# Crystals of the NiAs type: lattice parameter a and maximum zone-centre phonon frequency without LO shift

Below are the lattice parameter a and maximum zone-centre phonon frequency without LO shift of 14 crystals of the NiAs type. All values were calculated with LDA using VASP.

```
crystal  a (Å)  max. phonon at Γ, no LO shift (cm⁻¹)
AuSn     4.301                                   169
PdTe     4.136                                   191
ZrTe     3.674                                   207
RhSn     3.871                                   215
NiTe     3.943                                   217
PdSn     4.038                                   229
ZrSe     3.459                                   236
BaS      4.337                                   236
CoTe     3.825                                   252
NiSn     3.891                                   266
CoS      3.286                                   329
TiS      3.186                                   372
TaS      3.210                                   403
GaN      2.946                                   615
```

At the top end of the lattice parameter a column is BaS (4.337 Å), and at the bottom end is GaN (2.946 Å). As a rough rule here, the larger the lattice parameter a, the lower the maximum zone-centre phonon frequency without LO shift. A case that breaks the pattern is BaS next to ZrTe. Its lattice parameter a is larger, 4.337 Å compared with 3.674 Å, and still its maximum zone-centre phonon frequency without LO shift is higher, 236 cm⁻¹ compared with 207 cm⁻¹. The same happens with NiSn and ZrSe. At 3.891 Å, NiSn has the larger lattice parameter a (3.459 Å for ZrSe), and still its maximum zone-centre phonon frequency without LO shift of 266 cm⁻¹ is higher than the 236 cm⁻¹ found for ZrSe.